Results for films that contain hydrogen: ionisation energy, electron affinity and surface energy

Below are ionisation energy, electron affinity and surface energy for 14 films that contain hydrogen. All numbers come from our own r2SCAN calculations in VASP.

| crystal | crystal structure | film | ionisation energy (eV) | electron affinity (eV) | surface energy (J/m²) |
|---|---|---|---|---|---|
| KHF2(100) | I4/mcm | 8.2 Å | 8.6 | 0.848 | 0.296 |
| CdHClO(11-20) | P6_3mc | 5.5 Å | 7.6 | 4.135 | 0.508 |
| PbHBrO(100) | Pnma | 10.9 Å | 6.8 | 3.545 | 0.360 |
| LiHC2O2(010) | P-1 | 4.7 Å | 6.5 | 3.246 | 0.330 |
| Ca3H2I4(100) | I4/mmm | 13.4 Å | 6.4 | 3.361 | 0.174 |
| BaH2(100) | Pnma | 6.6 Å | 4.9 | 1.827 | 0.435 |
| K2HBrO(100) | P2_1/m | 19.0 Å | 4.7 | 0.655 | 0.221 |
| SrH2(001) | Pnma | 10.8 Å | 4.6 | 1.061 | 0.607 |
| NaHO(010) | P2_1/m | 6.7 Å | 4.4 | 1.117 | 0.518 |
| LiH(001) | rock salt | 22.1 Å | 4.3 | 1.427 | 0.386 |
| CaGaGeH(11-20) | P3m1 | 10.4 Å | 4.3 | 3.599 | 0.880 |
| SrCaOsH6(110) | F-43m | 10.4 Å | 4.0 | 1.737 | 0.801 |
| SrGaSiH(11-20) | P3m1 | 6.3 Å | 4.0 | 3.870 | 0.932 |
| Li4PH(001) | I4_1/a | 12.1 Å | 3.5 | 1.785 | 0.729 |

- The ionisation energy spans from 3.5 eV for Li4PH(001) to 8.6 eV for KHF2(100).
- The ionisation energy and the surface energy tend to move in opposite directions: a higher ionisation energy usually comes with a lower surface energy.
- Compare CdHClO(11-20) with K2HBrO(100): the ionisation energy of CdHClO(11-20) is higher (7.6 eV against 4.7 eV), and still its surface energy is higher, at 0.508 J/m² against 0.221 J/m².
- The 3 crystals that contain strontium have a mean ionisation energy of 4.2 eV. The others average 5.6 eV.